Densities of states near the Fermi level: results for crystals of space group P-6m2

Calculations with PBE in SIESTA 5.4.2 gave densities of states near the Fermi level for 9 crystals of space group P-6m2, as tabulated below. Before the calculations, each structure was relaxed with PBEsol. Mean atomic mass is taken from the formula and is not an output of the calculations.

| crystal | DOS within 0.2 eV of the Fermi level (states/eV per atom) | mean atomic mass (u) |
|---|---|---|
| TaNbN2 | 0.07 | 75.5 |
| HfNbP2 | 0.42 | 83.3 |
| CuRu3 | 0.72 | 91.7 |
| FeNiPt2 | 1.06 | 126.2 |
| Al3Ir | 0.40 | 68.3 |
| Mn2FeCoGe2 | 0.73 | 61.7 |
| CsLaTi2Se6 | 0.36 | 84.1 |
| TaVBe2Ga2 | 0.61 | 64.9 |
| ZrMoN2 | 0.54 | 53.8 |

At the top of the density of states near the Fermi level range is FeNiPt2 with 1.06 states/eV per atom. At the bottom is TaNbN2 with 0.07 states/eV per atom. Across these crystals, mean atomic mass and density of states near the Fermi level vary without a clear connection. Some of these crystals exist only on paper. Calculations of this kind cannot show whether all of them can be made.